Crystals of three elements compared by mean nearest-neighbour distance and elastic constant C44

Below are mean nearest-neighbour distance and elastic constant C44 for 12 crystals of three elements. All values come from SevenNet-l3i5 calculations run in SevenNet.

<table>
<tr><th>crystal</th><th>structure</th><th>mean nearest-neighbour distance (Å)</th><th>C44 (GPa)</th></tr>
<tr><td>CdPbTe2</td><td>P3m1</td><td>2.95</td><td>0.34</td></tr>
<tr><td>Cu2BrN</td><td>P-4m2</td><td>2.10</td><td>3.48</td></tr>
<tr><td>Cu3AuO2</td><td>R-3m</td><td>1.88</td><td>4.80</td></tr>
<tr><td>InAg3Au</td><td>R3m</td><td>2.93</td><td>7.74</td></tr>
<tr><td>In5Sb4As</td><td>R3m</td><td>2.82</td><td>11.82</td></tr>
<tr><td>InCu2Au</td><td>F-43m</td><td>2.76</td><td>12.91</td></tr>
<tr><td>TiMoN2</td><td>P4/mmm</td><td>2.13</td><td>12.91</td></tr>
<tr><td>MgSiAs2</td><td>I-42d</td><td>2.45</td><td>28.77</td></tr>
<tr><td>Mg3SnO</td><td>Pm-3m</td><td>2.34</td><td>32.34</td></tr>
<tr><td>Fe3Pd3Pt2</td><td>P-4m2</td><td>2.67</td><td>36.26</td></tr>
<tr><td>TiMoN2</td><td>P6_3/mmc</td><td>2.16</td><td>56.55</td></tr>
<tr><td>AlRu2Mo</td><td>Heusler</td><td>2.65</td><td>86.50</td></tr>
</table>

The elastic constant C44 ranges from 0.34 GPa for CdPbTe2 to 86.50 GPa for AlRu2Mo. Across these crystals, the elastic constant C44 varies without a clear dependence on the mean nearest-neighbour distance.

A mean elastic constant C44 of 51.99 GPa holds for the 3 crystals that contain molybdenum. The rest average 15.38 GPa. Similar mean nearest-neighbour distance does not mean similar elastic constant C44: Fe3Pd3Pt2 and AlRu2Mo have mean nearest-neighbour distances of 2.67 Å and 2.65 Å, yet elastic constants C44 of 36.26 GPa and 86.50 GPa.